The table below lists the band gap and electron affinity of 14 films that contain zinc, which I calculated with LAK in VASP. All calculations used structures that had previously been relaxed with r2SCAN.

| crystal | crystal structure | film | band gap (eV) | electron affinity (eV) |
|---|---|---|---|---|
| ZnO(110) | rock salt | 9.1 Å | 0.54 | 4.8 |
| Zn2BeTeS2(010) | Imm2 | 7.8 Å | 2.06 | 2.9 |
| ZnTe(110) | zinc blende | 8.6 Å | 2.39 | 3.0 |
| Zn2BeS3(11-20) | P3m1 | 7.3 Å | 3.80 | 2.8 |
| ZnHgS2(11-20) | R3m | 7.9 Å | 1.92 | 4.3 |
| ZnBeHgTe3(010) | Cm | 8.5 Å | 1.98 | 3.3 |
| Mg5ZnO6(010) | Cmmm | 19.0 Å | 2.95 | 1.6 |
| ZnS(110) | zinc blende | 7.7 Å | 3.27 | 3.2 |
| MgZn2O3(010) | Imm2 | 19.4 Å | 2.18 | 4.2 |
| CaZn2P2(11-20) | P-3m1 | 8.0 Å | 1.80 | 2.7 |
| ZnHgTeSe(11-20) | P3m1 | 4.3 Å | 2.25 | 3.6 |
| Zn2AgBO4(100) | I-42m | 11.8 Å | 1.14 | 5.6 |
| ZnHgSeS(11-20) | P3m1 | 8.1 Å | 1.91 | 4.3 |
| ZnHgSe2(11-20) | P3m1 | 8.3 Å | 1.70 | 4.2 |

The electron affinity ranges from 1.6 eV for Mg5ZnO6(010) to 5.6 eV for Zn2AgBO4(100). As a rule, though with some exceptions, I find a smaller band gap for crystals whose electron affinity is larger. For ZnHgTeSe(11-20) and CaZn2P2(11-20), the trend is reversed: ZnHgTeSe(11-20) has the larger electron affinity of the two (3.6 eV and 2.7 eV), but the band gap of ZnHgTeSe(11-20) (2.25 eV) is larger than that of CaZn2P2(11-20) (1.80 eV).